# Table: minimum direct gap and electron affinity, films that contain cadmium

Table of minimum direct gap and electron affinity, calculated with PBE in GPAW, covering 10 films that contain cadmium. The crystal structures used here come from relaxations done with PBEsol.

| crystal | crystal structure | film | minimum direct gap (eV) | electron affinity (eV) |
|---|---|---|---|---|
| CdHgTeS(11-20) | P3m1 | 4.4 Å | 1.860 | 3.682 |
| ZnCd3HgTe5(010) | Cm | 4.5 Å | 2.074 | 3.102 |
| CdSO4(100) | Pmn2_1 | 9.8 Å | 3.265 | 4.578 |
| CdHgS2(11-20) | P3m1 | 8.3 Å | 1.427 | 4.471 |
| Cd2Si2AsP3(11-20) | – | 8 Å, As at the surface | 0.691 | 4.502 |
| Zn2CdSe3(10-10) | P6_3mc | 3.5 Å | 2.163 | 3.283 |
| CdSe(10-10) | – | 15 Å, Se at the surface | 1.067 | 4.581 |
| CdS(11-20) | wurtzite | 12.4 Å | 1.703 | 4.360 |
| CdGeAsP(11-20) | R3m | 10.2 Å | 0.262 | 4.613 |
| Cd2SnO4(010) | Pbam | 9.9 Å | 0.677 | 5.220 |

- On the whole, crystals with a larger electron affinity have a smaller minimum direct gap, though not without exception.
- CdSO4(100) goes against this: its electron affinity is larger than that of CdHgTeS(11-20) (4.578 eV against 3.682 eV), yet its minimum direct gap of 3.265 eV is larger than the 1.860 eV of CdHgTeS(11-20).
- Of all entries, CdSO4(100) shows the largest minimum direct gap (3.265 eV) and CdGeAsP(11-20) the smallest (0.262 eV).